The table below lists the effective hole mass, effective electron mass and minimum direct gap of 14 crystals of three elements, as I calculated them with LDA in VASP. I did not calculate the mean atomic mass. It follows directly from the formula of each crystal.

| crystal | structure | hole mass (mₑ) | mean atomic mass (u) | electron mass (mₑ) | minimum direct gap (eV) |
|---|---|---|---|---|---|
| Ga5As3P2 | I-4m2 | 0.1 | 63.5 | 0.1 | 1.001 |
| Al3GaSb4 | P-4m2 | 0.1 | 79.7 | 0.1 | 0.845 |
| Al3BAs4 | R3m | 0.2 | 48.9 | 0.1 | 0.431 |
| Ga2InN3 | I-4m2 | 0.3 | 49.4 | 0.1 | 0.828 |
| MgSiAs2 | Pna2_1 | 0.3 | 50.6 | 0.4 | 1.528 |
| B2CS | I-42d | 0.3 | 16.4 | 0.4 | 1.199 |
| ZrTiC2 | P6_3mc | 0.6 | 40.8 | 0.3 | 0.502 |
| YInN2 | I4_1/amd | 0.6 | 57.9 | 0.2 | 1.595 |
| Si7SnC8 | P3m1 | 0.6 | 25.7 | 0.4 | 2.276 |
| GaInS3 | Cm | 0.9 | 56.1 | 0.2 | 1.199 |
| ScGa2N3 | I-4m2 | 1.0 | 37.7 | 0.3 | 2.432 |
| SiTe2O6 | P2_1/c | 1.6 | 42.1 | 0.9 | 3.627 |
| Ta3SbO10 | Pmm2 | 1.9 | 58.9 | 0.6 | 2.134 |
| Si2PbN4 | I-42d | 3.3 | 45.6 | 0.3 | 1.185 |

Crystals with a larger effective electron mass mostly have a larger minimum direct gap as well. The tendency does not hold for MgSiAs2 and ScGa2N3. The effective electron mass of MgSiAs2 is larger (0.4 mₑ against 0.3 mₑ), but its minimum direct gap (1.528 eV) is smaller than that of ScGa2N3 (2.432 eV). Separating out the 4 crystals that contain silicon gives a mean minimum direct gap of 2.154 eV for them and 1.217 eV for the rest.